The table below covers 10 sulfur-doped crystals and gives the change in volume per atom and distance to the site's neighbours of each. PBE+D3(BJ) calculations in the unnamed code supply every value.

```
crystal      crystal structure                     defect  change in volume (%)  mean distance to neighbours (Å)
Te6Br2O11                 Cmcm  S-doped, cell of 38 atoms                  -0.3                             3.53
Sb2TeSe                   P3m1  S-doped, cell of 48 atoms                  -0.4                             2.73
MnBi2Te2Se2                 Cm  S-doped, cell of 28 atoms                  -0.6                             2.75
Ga3InTeSe3                P3m1  S-doped, cell of 32 atoms                  -0.7                             2.42
ScSbTeSe2                  R3m  S-doped, cell of 35 atoms                  -0.9                             2.49
KYI2F2                     R3m  S-doped, cell of 24 atoms                  -1.3                             2.86
Sc2TeSe                   P3m1  S-doped, cell of 36 atoms                  -1.7                             2.62
CaCl2                     R-3m  S-doped, cell of 48 atoms                  -1.7                             2.90
SnPb2I6                  P-3m1  S-doped, cell of 36 atoms                  -2.2                             2.78
BiI                       C2/m  S-doped, cell of 24 atoms                  -2.7                             2.62
```

The table's largest change in volume per atom belongs to S-doped Te6Br2O11 (-0.3 %), its smallest to S-doped BiI (-2.7 %). We see no clear link between the distance to the site's neighbours and the change in volume per atom across this table.

S-doped MnBi2Te2Se2 and S-doped SnPb2I6 match closely in distance to the site's neighbours (2.75 Å against 2.78 Å) and still differ clearly in change in volume per atom (-0.6 % against -2.2 %). The mean change in volume per atom is -0.8 % among the 6 crystals that contain tellurium and -2.0 % among the others.